We run MACE with MACE-MPA-0 on 10 crystals of space group P4mm and report their calculated transverse speed of sound and longitudinal speed of sound in the table.

\begin{tabular}{lrr}
\hline
crystal & transverse speed of sound (km/s) & longitudinal speed of sound (km/s) \\
\hline
Hf2ZnPt & 1.904 & 3.824 \\
AlGaAu & 1.114 & 3.099 \\
TiIr3Ru3Mo & 3.308 & 5.925 \\
SrZrAl4Pd4 & 1.887 & 4.394 \\
TaNbP2O10 & 3.559 & 6.201 \\
WSiGe & 3.770 & 6.275 \\
Th2PIO2 & 2.035 & 3.090 \\
SrZrPd4Si4 & 2.177 & 4.831 \\
K2Ca2SbAs & 2.115 & 3.855 \\
TaAl3Rh2 & 2.598 & 5.398 \\
\hline
\end{tabular}

A higher transverse speed of sound tends to go with a higher longitudinal speed of sound in this set. An exception is Th2PIO2, whose transverse speed of sound of 2.035 km/s is higher than that of SrZrAl4Pd4 (1.887 km/s), while its longitudinal speed of sound, 3.090 km/s, is lower than that of SrZrAl4Pd4, 4.394 km/s. The table places WSiGe at the top in transverse speed of sound, with 3.770 km/s, and AlGaAu at the bottom, with 1.114 km/s.